For 10 point defects in crystals that contain cobalt, the maximum atomic spin moment and density of states near the Fermi level were calculated with PBEsol using SIESTA. The values are given below.

```
crystal      crystal structure                                         defect  max. spin moment of an atom (μB)  DOS within 0.4 eV of the Fermi level (states/eV per atom)
CoSi                 CsCl type                                       12.5% Zn                               0.0                                                       0.77
Co2AuSn                   Pmmm  25% In, +1% biaxial strain in the (100) plane                               0.3                                                       1.18
Al5Co2NiCu2               P4mm                                         20% Si                               0.5                                                       0.37
Co2B                    I4/mcm                                         25% Pd                               1.0                                                       1.05
Co2NiCu                   Pmm2                                         25% Pt                               1.7                                                       1.09
Co9Cu5                    P3m1                                       11.1% Fe                               2.4                                                       0.85
YCo5                    P6/mmm                                       6.67% Fe                               2.5                                                       1.33
LiCo2O4                   Imma                     Na-doped, cell of 28 atoms                               2.5                                                       0.60
FeCoPt2                   Cmmm                                         25% Ni                               3.0                                                       0.99
MnCo3O4                   Cmmm                      N-doped, cell of 24 atoms                               3.9                                                       0.90
```

Within this table, density of states near the Fermi level cannot be predicted from maximum atomic spin moment in any evident way. The smallest maximum atomic spin moment is obtained for CoSi with 12.5% Zn (0.0 μB) and the largest maximum atomic spin moment for N-doped MnCo3O4 (3.9 μB).